The minimum direct gap and effective electron mass shown here for 9 crystals of three elements come from SCAN calculations run in VASP 6.6.1. These calculations start from structures that were relaxed with PBEsol beforehand. Unlike the other columns, the mean atomic mass is simply worked out from each formula.

| crystal | structure | minimum direct gap (eV) | electron mass (mₑ) | mean atomic mass (u) |
|---|---|---|---|---|
| K4HgP2 | R-3m | 1.417 | 0.316 | 60 |
| ScInN2 | R3m | 1.690 | 0.217 | 47 |
| ZnCd3Se4 | P3m1 | 1.088 | 0.098 | 90 |
| Mg2GeO4 | P-3m1 | 4.035 | 0.389 | 26 |
| GaIn3O6 | R3 | 2.068 | 0.193 | 51 |
| ScAl5N6 | P3m1 | 3.428 | 0.965 | 22 |
| Y2Sc3N5 | R-3m | 1.060 | 0.212 | 38 |
| TiSi4C5 | P3m1 | 1.783 | 1.022 | 22 |
| ScInO3 | R-3 | 3.632 | 0.448 | 42 |

There is a general tendency here: the mean atomic mass is mostly lower where the effective electron mass is larger. K4HgP2 and Y2Sc3N5 go against the trend. With 0.316 mₑ against 0.212 mₑ, K4HgP2 has the larger effective electron mass, yet its mean atomic mass of 60 u is higher than the 38 u of Y2Sc3N5.